We calculated work function and density of states near the Fermi level for 17 films that contain zirconium. The method was PBEsol, and the program was VASP.

```json
[
  {"crystal": "ZrHfTiN3(010)", "crystal structure": "Imm2", "film": "8.9 Å", "work function (eV)": 2.403, "DOS within 0.2 eV of the Fermi level (states/eV per atom)": 0.45},
  {"crystal": "ZrHf2CN2(010)", "crystal structure": "Imm2", "film": "6.8 Å", "work function (eV)": 2.613, "DOS within 0.2 eV of the Fermi level (states/eV per atom)": 0.25},
  {"crystal": "Zr3CN2(010)", "crystal structure": "Immm", "film": "6.9 Å", "work function (eV)": 2.667, "DOS within 0.2 eV of the Fermi level (states/eV per atom)": 0.30},
  {"crystal": "Zr3Hf2C2N3(010)", "crystal structure": "Immm", "film": "6.8 Å", "work function (eV)": 2.733, "DOS within 0.2 eV of the Fermi level (states/eV per atom)": 0.24},
  {"crystal": "Zr3Hf3SiC2N3(010)", "crystal structure": "Cm", "film": "10.0 Å", "work function (eV)": 3.023, "DOS within 0.2 eV of the Fermi level (states/eV per atom)": 0.37},
  {"crystal": "Zr2Au(101)", "crystal structure": "I4/mmm", "film": "15.7 Å", "work function (eV)": 3.383, "DOS within 0.2 eV of the Fermi level (states/eV per atom)": 0.72},
  {"crystal": "Zr2CS(11-20)", "crystal structure": "P6_3/mmc", "film": "5.1 Å", "work function (eV)": 3.442, "DOS within 0.2 eV of the Fermi level (states/eV per atom)": 0.47},
  {"crystal": "Zr3Hf4TiSi8(001)", "crystal structure": "–", "film": "12 Å, Ti at the surface", "work function (eV)": 3.495, "DOS within 0.2 eV of the Fermi level (states/eV per atom)": 0.61},
  {"crystal": "Zr4CN3(010)", "crystal structure": "C2/m", "film": "6.4 Å", "work function (eV)": 3.566, "DOS within 0.2 eV of the Fermi level (states/eV per atom)": 0.67},
  {"crystal": "ZrAlNi(10-10)", "crystal structure": "P-62m", "film": "17.7 Å", "work function (eV)": 3.749, "DOS within 0.2 eV of the Fermi level (states/eV per atom)": 0.63},
  {"crystal": "ZrBeB(11-20)", "crystal structure": "–", "film": "8 Å, Be at the surface", "work function (eV)": 3.828, "DOS within 0.2 eV of the Fermi level (states/eV per atom)": 0.49},
  {"crystal": "Zr2AlN(10-10)", "crystal structure": "P6_3/mmc", "film": "11.2 Å", "work function (eV)": 3.874, "DOS within 0.2 eV of the Fermi level (states/eV per atom)": 0.65},
  {"crystal": "ZrB2(11-20)", "crystal structure": "–", "film": "8 Å, Zr at the surface", "work function (eV)": 3.999, "DOS within 0.2 eV of the Fermi level (states/eV per atom)": 0.44},
  {"crystal": "ZrAs(11-20)", "crystal structure": "P6_3/mmc", "film": "7.6 Å", "work function (eV)": 4.096, "DOS within 0.2 eV of the Fermi level (states/eV per atom)": 0.58},
  {"crystal": "ZrTaCu(100)", "crystal structure": "I4mm", "film": "5.8 Å", "work function (eV)": 4.172, "DOS within 0.2 eV of the Fermi level (states/eV per atom)": 1.14},
  {"crystal": "Zr2ZnPd(110)", "crystal structure": "–", "film": "10 Å, Pd at the surface", "work function (eV)": 4.301, "DOS within 0.2 eV of the Fermi level (states/eV per atom)": 1.23},
  {"crystal": "ZrVP(100)", "crystal structure": "Pnma", "film": "6.6 Å", "work function (eV)": 4.600, "DOS within 0.2 eV of the Fermi level (states/eV per atom)": 0.76}
]
```

The work function ranges from 2.403 eV for ZrHfTiN3(010) to 4.600 eV for ZrVP(100). Crystals with a larger work function mostly have a higher density of states near the Fermi level as well. One exception involves ZrB2(11-20) and Zr2Au(101). Of the two, ZrB2(11-20) has the larger work function, 3.999 eV to 3.383 eV. Its density of states near the Fermi level, at 0.44 states/eV per atom, is lower than the 0.72 states/eV per atom of Zr2Au(101). ZrAs(11-20) and Zr4CN3(010) are another exception. ZrAs(11-20) has the larger work function, at 4.096 eV against 3.566 eV. Yet its density of states near the Fermi level is lower, at 0.58 states/eV per atom against 0.67 states/eV per atom. The work function hardly separates ZrAs(11-20) (4.096 eV) from ZrTaCu(100) (4.172 eV). The density of states near the Fermi level does, at 0.58 states/eV per atom and 1.14 states/eV per atom.